### Notes on mean nearest-neighbour distance, minimum direct gap and effective electron mass in crystals of space group P4/mmm

Table of mean nearest-neighbour distance, minimum direct gap and effective electron mass, calculated with PBE in GPAW 26.7.0, covering 8 crystals of space group P4/mmm.

```json
[
  {"crystal": "Cs2SnPbI6", "mean nearest-neighbour distance (Å)": 3.423, "minimum direct gap (eV)": 0.84, "electron mass (mₑ)": 0.144},
  {"crystal": "CsPbBrCl2", "mean nearest-neighbour distance (Å)": 3.130, "minimum direct gap (eV)": 1.81, "electron mass (mₑ)": 0.231},
  {"crystal": "NaSnBr2F", "mean nearest-neighbour distance (Å)": 2.839, "minimum direct gap (eV)": 0.60, "electron mass (mₑ)": 0.507},
  {"crystal": "K2PtBr4", "mean nearest-neighbour distance (Å)": 2.755, "minimum direct gap (eV)": 1.44, "electron mass (mₑ)": 0.750},
  {"crystal": "BaCaF4", "mean nearest-neighbour distance (Å)": 2.500, "minimum direct gap (eV)": 6.41, "electron mass (mₑ)": 0.611},
  {"crystal": "Ca2TaAlO6", "mean nearest-neighbour distance (Å)": 2.058, "minimum direct gap (eV)": 2.32, "electron mass (mₑ)": 0.416},
  {"crystal": "SrLi2PbH6", "mean nearest-neighbour distance (Å)": 2.049, "minimum direct gap (eV)": 2.36, "electron mass (mₑ)": 0.305},
  {"crystal": "HfAl2PbO6", "mean nearest-neighbour distance (Å)": 2.004, "minimum direct gap (eV)": 2.97, "electron mass (mₑ)": 0.502}
]
```

Most crystals with a larger mean nearest-neighbour distance have a smaller minimum direct gap, but the trend is not strict. The trend fails for BaCaF4 and SrLi2PbH6. Although the mean nearest-neighbour distance of BaCaF4 is larger (2.500 Å, against 2.049 Å), its minimum direct gap is larger, at 6.41 eV against 2.36 eV. The largest mean nearest-neighbour distance in the table is that of Cs2SnPbI6 (3.423 Å), the smallest that of HfAl2PbO6 (2.004 Å).